# Electron affinity and minimum direct gap of films that contain phosphorus

We calculated electron affinity and minimum direct gap for 10 films that contain phosphorus. All values come from LDA calculations carried out in GPAW 26.7.0. Before these calculations, all structures were relaxed with PBEsol.

| crystal | crystal structure | film | electron affinity (eV) | minimum direct gap (eV) |
|---|---|---|---|---|
| AlGaInP3(11-20) | P3m1 | 5.9 Å | 5.149 | 0.6 |
| InP(110) | zinc blende | 16.6 Å | 4.369 | 0.9 |
| GaIn2P3(100) | I-4m2 | 8.1 Å | 4.292 | 1.2 |
| Al3SbAsP(010) | Cm | 8.2 Å | 4.506 | 1.2 |
| BeGeAsP(11-20) | R3m | 7.5 Å | 4.897 | 0.7 |
| Ga5As3P2(100) | Imm2 | 7.9 Å | 4.315 | 1.0 |
| In3SbP2(11-20) | P3m1 | 4.3 Å | 3.705 | 1.8 |
| AlGa2P3(100) | Imm2 | 3.9 Å | 4.029 | 2.0 |
| Ga2AsP(010) | Cm | 17.6 Å | 4.135 | 1.3 |
| AlGaPN(11-20) | P3m1 | 7.0 Å | 4.490 | 1.0 |

There is a general tendency for a larger minimum direct gap to go with a smaller electron affinity. The comparison of Al3SbAsP(010) with InP(110) runs against the tendency: the minimum direct gap of Al3SbAsP(010) is larger (1.2 eV against 0.9 eV), whereas its electron affinity is larger (4.506 eV against 4.369 eV). The minimum direct gap ranges from 0.6 eV for AlGaInP3(11-20) to 2.0 eV for AlGa2P3(100).